Results for the volume per atom, density and minimum direct gap of crystals of space group C2/m that contain sulfur

The table lists the volume per atom, density and minimum direct gap of 18 crystals of space group C2/m that contain sulfur, calculated with PBE in VASP. Unlike the other columns, the mean atomic mass was derived from the formula rather than calculated.

```
crystal      volume per atom (Å³)  mean atomic mass (u)  density (g/cm³)  minimum direct gap (eV)
Mg3Zn2Hg3S8                  21.5                 66.37              5.1                      1.6
Pb6S5O                       25.4                118.29              7.7                      0.4
Zr3Hf2S10                    19.9                 63.42              5.3                      0.7
SnPbTeS                      29.9                121.39              6.8                      0.2
ScTaPb2S6                    23.2                 83.27              6.0                      0.7
Sc2S3                        21.4                 37.22              2.9                      1.5
NaAu3S2                      24.8                113.00              7.6                      1.2
TiZnTl2S4                    22.3                 81.28              6.0                      0.5
Zr2HfTiS8                    22.8                 55.44              4.0                      0.2
ZnCd5S6                      20.5                 68.32              5.5                      0.7
YTaPb2S6                     24.7                 87.66              5.9                      0.8
HfTiPt2S8                    20.9                 72.75              5.8                      0.7
LaLuTl2S4                    27.7                106.36              6.4                      1.8
Ge6Te3Se2S                   24.4                 84.05              5.7                      0.3
Mg3Zn2Cd3S8                  18.7                 49.84              4.4                      1.0
Cs2LaLuS4                    30.6                 88.49              4.8                      2.3
Ag2SiPbS4                    22.2                 72.41              5.4                      0.6
Sr4ScNbS8                    25.5                 53.20              3.5                      0.3
```

The volume per atom ranged from 18.7 Å³ for Mg3Zn2Cd3S8 to 30.6 Å³ for Cs2LaLuS4. Crystals with a larger volume per atom mostly showed a higher mean atomic mass as well. One deviation concerned Sr4ScNbS8 and TiZnTl2S4. Although Sr4ScNbS8 had the larger volume per atom, with 25.5 Å³ against 22.3 Å³, its mean atomic mass (53.20 u) was lower than that of TiZnTl2S4 (81.28 u). The 4 crystals that contain zinc had a mean volume per atom of 20.8 Å³, compared with 24.5 Å³ for the others.